Using GPAW 26.7.0 with PBE, we calculated the minimum direct gap and effective electron mass of 11 crystals of three elements, and the results are collected in the table. Prior to these calculations, r2SCAN was used to relax the structures. Unlike the other columns, the mean atomic mass comes directly from the formula, not from calculation.

| crystal | minimum direct gap (eV) | mean atomic mass (u) | electron mass (mₑ) |
|---|---|---|---|
| Pb2TeS (Pmm2) | 0.545 | 143.51 | 0.21 |
| Sr2Br2O (Cmmm) | 3.654 | 70.21 | 0.35 |
| ZrHfO4 (P2_1) | 3.653 | 55.62 | 1.39 |
| Y3CF5 (P-62m) | 1.339 | 41.52 | 0.59 |
| BaTiO3 (cubic perovskite) | 1.811 | 46.64 | 0.59 |
| ScCuF4 (R-3m) | 0.869 | 30.75 | 0.60 |
| Cu2AgBr3 (Cmcm) | 0.843 | 79.11 | 0.30 |
| LuAgO2 (R-3m) | 2.923 | 78.71 | 0.50 |
| B2PN (P3m1) | 1.093 | 16.65 | 0.41 |
| Si3CO8 (Fmm2) | 5.486 | 18.69 | 0.63 |
| NaCu2Br3 (Cmcm) | 1.461 | 64.97 | 0.33 |

In general, a higher mean atomic mass goes with a smaller effective electron mass in this table. For ZrHfO4 (mean atomic mass 55.62 u, effective electron mass 1.39 mₑ) and B2PN (mean atomic mass 16.65 u, effective electron mass 0.41 mₑ), the tendency fails: the higher mean atomic mass belongs to ZrHfO4, yet its effective electron mass is larger.

Mean effective electron mass: 0.33 mₑ for the 3 crystals that contain bromine, 0.61 mₑ for the others. Among all entries, ZrHfO4 shows the largest effective electron mass (1.39 mₑ) and Pb2TeS the smallest (0.21 mₑ).